## Crystals that contain arsenic and their calculated elastic constant C13, elastic constant C44 and mean nearest-neighbour distance

The table lists the elastic constant C13, elastic constant C44 and mean nearest-neighbour distance of 13 crystals that contain arsenic, as calculated with MACE-MPA-0 in MACE 0.3.16.

| crystal | C13 (GPa) | C44 (GPa) | mean nearest-neighbour distance (Å) |
|---|---|---|---|
| VMoAs2 (P-6m2) | 123 | 40.4 | 2.521 |
| Al5Ga5As2C6 (P3m1) | 84 | 34.1 | 2.064 |
| Al6AsP5 (P3m1) | 55 | 37.5 | 2.383 |
| Ga3AsP2 (P3m1) | 43 | 37.3 | 2.397 |
| In5SbAs4 (I-4m2) | 42 | 28.2 | 2.707 |
| In6AsP5 (P3m1) | 41 | 23.4 | 2.592 |
| GaAlAs2 (P3m1) | 41 | 26.4 | 2.482 |
| Al5Sb2As3 (R3m) | 40 | 25.4 | 2.511 |
| ZrZn4Bi2As2 (P4/mmm) | 39 | 11.3 | 2.732 |
| In5As4N (R3m) | 39 | 17.6 | 2.522 |
| GaIn5As5P (P3m1) | 32 | 19.5 | 2.621 |
| GaIn4Sb3As2 (R3m) | 27 | 16.6 | 2.718 |
| Cd2AsI (P-6m2) | 22 | 0.9 | 2.958 |

The mean nearest-neighbour distance broadly runs against the elastic constant C44: where the elastic constant C44 is higher, the mean nearest-neighbour distance is mostly smaller. The tendency does not hold for every pair. For VMoAs2, the elastic constant C44 is higher than for Al5Ga5As2C6 (40.4 GPa and 34.1 GPa), but the mean nearest-neighbour distance is larger (2.521 Å and 2.064 Å). The largest mean nearest-neighbour distance in the table belongs to Cd2AsI, at 2.958 Å, and the smallest to Al5Ga5As2C6, at 2.064 Å.